The 9 crystals that contain tellurium in the table below are compared by their density and volume per atom, which were computed with UPET 0.3.1 at the PET-OMat-S level. The column for mean atomic mass follows from the formula alone and is therefore not a calculated result.

| crystal | mean atomic mass (u) | density (g/cm³) | volume per atom (Å³) |
|---|---|---|---|
| NbSbTe8 (P4/m) | 123.55 | 6.3 | 32.8 |
| Ge3PbTe4 (Cm) | 116.94 | 6.4 | 30.3 |
| Sn4Te2SeS (C2/m) | 105.13 | 5.9 | 29.5 |
| Cu5Sn2Te7 (C2) | 103.45 | 6.0 | 28.7 |
| MgSnTeSe (P4/mmm) | 87.40 | 5.3 | 27.4 |
| Al4Te3 (R-3m) | 70.10 | 4.7 | 24.8 |
| Zn3TeSeS (P3m1) | 72.46 | 4.9 | 24.4 |
| Cr2TeSe (P-3m1) | 77.64 | 6.0 | 21.4 |
| Ti5Te2Se2 (C2/m) | 72.50 | 6.0 | 20.0 |

There is a tendency in the table for a larger volume per atom to go together with a higher mean atomic mass, even if not every crystal fits it. An example that breaks the trend is Al4Te3, whose volume per atom of 24.8 Å³ is larger than the 21.4 Å³ of Cr2TeSe, but whose mean atomic mass of 70.10 u is lower than the 77.64 u of Cr2TeSe. Of all the crystals in the table, NbSbTe8 has the largest volume per atom at 32.8 Å³, while Ti5Te2Se2 has the smallest volume per atom at 20.0 Å³.